**Calculated volume per atom, formation energy and density for crystals of three elements**

Each row is one of 11 crystals of three elements, and the columns give the volume per atom, formation energy and density. The numbers are calculated, using PBEsol as implemented in GPAW.

| crystal | structure | volume per atom (Å³) | formation energy (eV/atom) | density (g/cm³) |
|---|---|---|---|---|
| Ga3Sb2As | Cc | 26.576 | −0.18 | 5.494 |
| YCo2Ge2 | I4/mmm | 15.312 | −0.68 | 7.635 |
| Ag3PS3 | R3c | 20.090 | −0.10 | 5.322 |
| RbGaH4 | I-4m2 | 16.102 | −0.12 | 2.737 |
| AgSbTe2 | R-3m | 26.801 | −0.08 | 7.510 |
| MnFe6Pt | P4/mmm | 11.845 | 0.03 | 10.253 |
| Ta2Ru9W | P4/mmm | 14.173 | −0.13 | 14.210 |
| CoNiSi | Pnma | 10.520 | −0.56 | 7.667 |
| HfTi3Si4 | Pm | 15.154 | −0.84 | 5.951 |
| GaSnBr5 | Immm | 32.676 | −0.78 | 4.268 |
| Ge3Sn2Pb7 | P3m1 | 34.691 | 0.27 | 7.602 |

Knowing the formation energy of a crystal here doesn't let you guess its volume per atom. There is no clear pattern between them. The formation energy spans from −0.84 eV/atom for HfTi3Si4 up to 0.27 eV/atom for Ge3Sn2Pb7.